## Calculated maximum gap near the Fermi level, distance to the site's neighbours and change in volume per atom of point defects in crystals that contain beryllium

The table below lists the maximum gap near the Fermi level, distance to the site's neighbours and change in volume per atom of 12 point defects in crystals that contain beryllium, and every value in it was calculated with PBE in VASP 6.6.1.

| crystal | crystal structure | defect | max. gap near the Fermi level (eV) | mean distance to neighbours (Å) | change in volume (%) |
|---|---|---|---|---|---|
| ZnBeSe2 | P3m1 | Br-doped, cell of 36 atoms | 1.999 | 2.633 | 1.92 |
| BeS | zinc blende | 6.25% As | 2.451 | 2.212 | 1.18 |
| BeO | wurtzite | 4.17% Li, +2.4% biaxial strain in the (0001) plane | 6.933 | 1.869 | 0.25 |
| Be2Cd3S5 | R3m | Br-doped, cell of 30 atoms | 1.276 | 2.829 | 2.09 |
| SrBe3O4 | P-62c | Ba-doped, cell of 48 atoms | 4.139 | 2.929 | 1.05 |
| ZnBeS2 | P3m1 | Cl-doped, −3% biaxial strain in the (0001) plane, cell of 36 atoms | 2.485 | 2.406 | 0.83 |
| Be3HgS4 | Cm | 8.33% Ga | 1.260 | 2.453 | 3.06 |
| Zn3BeO4 | Cm | 8.33% Cu | 0.633 | 1.989 | −0.39 |
| Be4Se3S | P-43m | As-doped, cell of 32 atoms | 2.243 | 2.229 | 1.05 |
| ZnBe3O4 | Amm2 | Cl-doped, cell of 32 atoms | 3.137 | 2.192 | 6.39 |
| ZnBeO2 | P3m1 | 11.1% In | 0.500 | 2.103 | 2.17 |
| Be2SiGeAs4 | I-4 | Ga-doped, cell of 40 atoms | 0.566 | 2.459 | 0.36 |

If we sort the table by maximum gap near the Fermi level, BeO with 4.17% Li comes out on top with 6.933 eV, and ZnBeO2 with 11.1% In sits at the bottom with 0.500 eV. Knowing the change in volume per atom of a crystal in this table does not tell us much about its maximum gap near the Fermi level, since the two show no clear relation here.